## Calculated elastic constant C13, minimum optical phonon frequency, volume per atom and elastic constant C33 of crystals that contain titanium

Calculations with MACE-MPA-0, run in MACE, supply the elastic constant C13, minimum optical phonon frequency, volume per atom and elastic constant C33 of the 13 crystals that contain titanium in the table.

| crystal | structure | C13 (GPa) | min. optical phonon at Γ (cm⁻¹) | volume per atom (Å³) | C33 (GPa) |
|---|---|---|---|---|---|
| KTiPI | R3m | 24 | 67.9 | 27.5 | 63.14 |
| KTi2PC | P4mm | 23 | 93.2 | 21.5 | 63.80 |
| Ti2ZnAg | P4/mmm | 105 | 95.1 | 16.5 | 158.27 |
| Ti2RuMo | P4/mmm | 96 | 135.8 | 15.2 | 292.17 |
| Ti2AlB | P6_3/mmc | 76 | 85.3 | 14.6 | 200.97 |
| TiCo2Pt2Ge | P-6m2 | 116 | −47.9 | 14.2 | 290.62 |
| HfTi2C2 | P6_3/mmc | 65 | −44.2 | 13.6 | 246.42 |
| TiNiSi | P-62m | 144 | 131.0 | 13.2 | 230.58 |
| Ti3SbO2 | P-3m1 | 150 | 76.6 | 12.7 | 236.59 |
| HfTiCN | R-3m | 151 | 90.4 | 11.1 | 490.14 |
| ScTiO3 | R-3c | 119 | −255.8 | 10.9 | 112.45 |
| Ti2TaN3 | P-6m2 | 125 | 121.8 | 10.2 | 704.25 |
| Ti2TaWN4 | P3m1 | 182 | 84.4 | 10.0 | 657.32 |

- Of all entries, Ti2TaN3 shows the highest elastic constant C33 (704.25 GPa), while KTiPI shows the lowest (63.14 GPa).
- Crystals with a higher elastic constant C33 tend to have a smaller volume per atom.
- Ti2RuMo and ScTiO3 run against this trend: Ti2RuMo has the higher elastic constant C33 (292.17 GPa against 112.45 GPa), yet its volume per atom is larger, 15.2 Å³ against 10.9 Å³.
- Averaged over the 3 crystals that contain nitrogen, the elastic constant C33 comes to 617.24 GPa, compared with 189.50 GPa for the rest.

Negative values in this table denote imaginary phonon frequencies. Where one appears, the structure is not stable in this form.